**Table: transverse speed of sound, elastic constant C11, elastic constant C12 and shear modulus of crystals of three elements**

Calculated transverse speed of sound, elastic constant C11, elastic constant C12 and shear modulus for 14 crystals of three elements are tabulated here. Method: AM05, program: SIESTA 5.4.2.

```
crystal            transverse speed of sound (km/s)  C11 (GPa)  C12 (GPa)  shear modulus (GPa)
MgCd2Te3 (P6_3mc)                             1.555       53.7      29.31                 12.1
TiHgN2 (P3m1)                                 1.941      184.8     121.24                 30.6
NbCu3Se4 (P-43m)                              2.015       74.9      15.02                 22.3
SnClF (P4/nmm)                                2.035       88.7      48.18                 20.4
ReTeS (F-43m)                                 2.245      131.3      50.44                 45.4
BaCu2S2 (I4/mmm)                              2.536      142.8      32.27                 37.7
GeSn2S3 (P-3m1)                               2.744      108.5      28.00                 37.4
GaAlAs2 (R3m)                                 3.081      133.4      42.17                 41.9
BaTiO3 (R3m)                                  3.362      267.0      71.32                 67.9
AlInO3 (R3m)                                  3.896      284.5     144.78                 86.2
Al4AsP3 (P-4m2)                               4.077      147.7      32.07                 44.6
Ta3MoC4 (Pm-3m)                               4.136      789.2     131.12                227.3
TiSiO4 (I-4m2)                                4.892      388.2     120.04                 91.7
AlB3P4 (P-43m)                                6.102      243.1      81.05                102.0
```

- The transverse speed of sound ranges from 1.555 km/s for MgCd2Te3 to 6.102 km/s for AlB3P4.
- Where the shear modulus is higher, the transverse speed of sound is higher in most cases.
- TiHgN2 and SnClF run against this: TiHgN2 has the higher shear modulus (30.6 GPa against 20.4 GPa), yet its transverse speed of sound is lower, 1.941 km/s against 2.035 km/s.
- Averaged over the 4 crystals that contain aluminium, the transverse speed of sound is 4.289 km/s, against 2.746 km/s for the remaining ones.